## Crystals that contain tantalum: density, volume per atom and formation energy

Unnamed-code calculations with PBE gave the density, volume per atom and formation energy of the 10 crystals that contain tantalum set out in the table.

\begin{tabular}{lrrrr}
\hline
crystal & structure & density (g/cm³) & volume per atom (Å³) & formation energy (eV/atom) \\
\hline
Ca2ScTaO6 & I4/m & 5.3 & 12.6 & -3.159 \\
Sr3LiTaO6 & R-3c & 5.7 & 14.5 & -2.824 \\
ZrTi2Ta2Si5 & R3m & 6.6 & 17.3 & -0.340 \\
TiTaO4 & P2\_1/c & 7.1 & 11.5 & -2.846 \\
Zr2HfTaO8 & Amm2 & 8.2 & 11.3 & -3.099 \\
Sc2Ta2AgAu & Cm & 10.9 & 19.3 & -0.091 \\
HfTaCN & Pmm2 & 13.4 & 11.9 & -0.699 \\
Ta2WCN2 & Pm & 14.2 & 11.4 & -0.637 \\
Ta2H & C2/m & 15.6 & 12.9 & -0.088 \\
Ta2W3 & Fmmm & 18.0 & 16.8 & -0.062 \\
\hline
\end{tabular}

For density, the extremes are Ta2W3 at 18.0 g/cm³ and Ca2ScTaO6 at 5.3 g/cm³, the former being the highest and the latter the lowest in the set. Where the formation energy is higher, the density is mostly higher as well, though not in every case. Sr3LiTaO6 goes against this: its formation energy is higher than that of Zr2HfTaO8 (−2.824 eV/atom against −3.099 eV/atom), yet its density is lower (5.7 g/cm³ against 8.2 g/cm³). Splitting the table, the 4 crystals that contain oxygen average 6.6 g/cm³ in density, and the rest average 13.1 g/cm³. Expect the PBE densities to be slightly low, since the volumes usually come out slightly large.